For each of 8 point defects in crystals that contain germanium, the table gives change in volume per atom and distance to the site's neighbours. Values are results of PET-MAD-S 1.6 calculations carried out with UPET.

```
crystal   crystal structure                                              defect  change in volume (%)  mean distance to neighbours (Å)
GeSnO4               I4_1md                                              25% Sb                −0.261                           1.9947
Si4Ge3C               P-43m                          Al-doped, cell of 32 atoms                 0.544                           2.0572
Si3Ge5                 P3m1                                            8.33% Ga                 0.417                           2.4128
SiGe7                   R3m                                            3.57% As                 0.475                           2.4933
Pd6SiGe2                P-6                          As-doped, cell of 27 atoms                 0.181                           2.5421
Si3Ge2                 C2/m                          In-doped, cell of 40 atoms                 1.205                           2.5574
ThRu2Ge2             I4/mmm                          Sn-doped, cell of 25 atoms                 1.825                           2.6119
Ge                 P6_3/mmc  2.78% Sb, +1.5% biaxial strain in the (0001) plane                 0.693                           2.6533
```

- Crystals with a larger distance to the site's neighbours tend to have a larger change in volume per atom as well, though not in every case.
- A counterexample is As-doped Pd6SiGe2 against Al-doped Si4Ge3C: its distance to the site's neighbours is larger (2.5421 Å against 2.0572 Å), but its change in volume per atom of 0.181 % is smaller than the 0.544 % of Al-doped Si4Ge3C.
- As-doped Pd6SiGe2 (distance to the site's neighbours 2.5421 Å) and In-doped Si3Ge2 (distance to the site's neighbours 2.5574 Å) are nearly matched in distance to the site's neighbours. Their changes in volume per atom, 0.181 % and 1.205 %, are not.
- The distance to the site's neighbours ranges from 1.9947 Å for GeSnO4 with 25% Sb to 2.6533 Å for Ge with 2.78% Sb.